We calculate the band gap and formation energy of 10 crystals that contain oxygen. We use PBEsol and run the calculations in Quantum ESPRESSO. The table below shows the results. No calculation gives the mean atomic mass. We take it from the formula. Not every crystal here is known to be makeable. These calculations do not settle that, and some crystals exist only on paper.

| crystal | structure | band gap (eV) | formation energy (eV/atom) | mean atomic mass (u) |
|---|---|---|---|---|
| TaNbH2O6 | R3 | 2.27 | -2.05 | 37.19 |
| VSeO | Cmmm | 0.00 | -1.44 | 48.64 |
| Fe2Sb2O7 | C2/m | 0.00 | -1.11 | 42.47 |
| NaSnO3 | P4mm | 0.00 | -1.18 | 37.94 |
| Mg2BeB2O6 | Pnn2 | 5.74 | -2.56 | 15.93 |
| Ca2NbAlO6 | P4/mmm | 1.14 | -3.02 | 29.60 |
| AlFe4GeO8 | F-43m | 0.00 | -1.58 | 32.21 |
| KLi2CuO2 | I4mm | 2.47 | -1.33 | 24.75 |
| Li16Ta2P8O | R-3 | 1.78 | -0.82 | 27.29 |
| Li4ReO4 | I4/m | 0.00 | -1.79 | 30.89 |

The table shows a trend. The band gap is usually smaller in crystals whose mean atomic mass is higher. Ca2NbAlO6 has a mean atomic mass of 29.60 u and a band gap of 1.14 eV. TaNbH2O6 has a higher mean atomic mass, 37.19 u. Its band gap, 2.27 eV, is nonetheless larger. This pair goes against the trend.